### Crystals of three elements: mean nearest-neighbour distance, density and formation energy

The table below holds 12 crystals of three elements. Its columns give the mean nearest-neighbour distance, density and formation energy. The values come from calculations with PBE in Quantum ESPRESSO. The mean atomic mass is not a calculated result. It follows directly from the formula.

<table>
<tr><th>crystal</th><th>structure</th><th>mean atomic mass (u)</th><th>mean nearest-neighbour distance (Å)</th><th>density (g/cm³)</th><th>formation energy (eV/atom)</th></tr>
<tr><td>VFeN2</td><td>P-4m2</td><td>33.7</td><td>1.8678</td><td>5.51</td><td>−0.496</td></tr>
<tr><td>Ti2SN2</td><td>Cmc2_1</td><td>31.2</td><td>1.9841</td><td>2.79</td><td>−1.265</td></tr>
<tr><td>MgVO3</td><td>cubic perovskite</td><td>24.6</td><td>2.0294</td><td>3.89</td><td>−2.154</td></tr>
<tr><td>Ga2AsN</td><td>R3m</td><td>57.1</td><td>2.1172</td><td>5.44</td><td>−0.050</td></tr>
<tr><td>Ti4CN3</td><td>Cmmm</td><td>30.7</td><td>2.1245</td><td>5.24</td><td>−1.567</td></tr>
<tr><td>Fe2Co3Ni5</td><td>P4/mmm</td><td>58.2</td><td>2.4524</td><td>8.56</td><td>0.087</td></tr>
<tr><td>NaBeAs</td><td>half-Heusler</td><td>35.6</td><td>2.5362</td><td>3.53</td><td>−0.087</td></tr>
<tr><td>NaLiCl2</td><td>P4/mmm</td><td>25.2</td><td>2.7328</td><td>2.05</td><td>−1.810</td></tr>
<tr><td>Ge3Se2S</td><td>Immm</td><td>68.0</td><td>2.7673</td><td>5.17</td><td>−0.206</td></tr>
<tr><td>NbAl6Mo</td><td>P-6m2</td><td>43.8</td><td>2.7764</td><td>4.66</td><td>−0.177</td></tr>
<tr><td>YScCu2</td><td>Heusler</td><td>65.2</td><td>2.9198</td><td>5.65</td><td>−0.249</td></tr>
<tr><td>Mn2CdTe3</td><td>P-6m2</td><td>100.8</td><td>2.9257</td><td>6.55</td><td>−0.175</td></tr>
</table>

Fe2Co3Ni5 has the highest formation energy here, 0.087 eV/atom. MgVO3 has the lowest, −2.154 eV/atom. A higher mean atomic mass usually means a higher formation energy in this table. The link is a tendency, not an exact one. Compare YScCu2 with NaBeAs. The mean atomic mass of YScCu2 is higher, 65.2 u against 35.6 u. But the formation energy of YScCu2 is lower, −0.249 eV/atom against −0.087 eV/atom.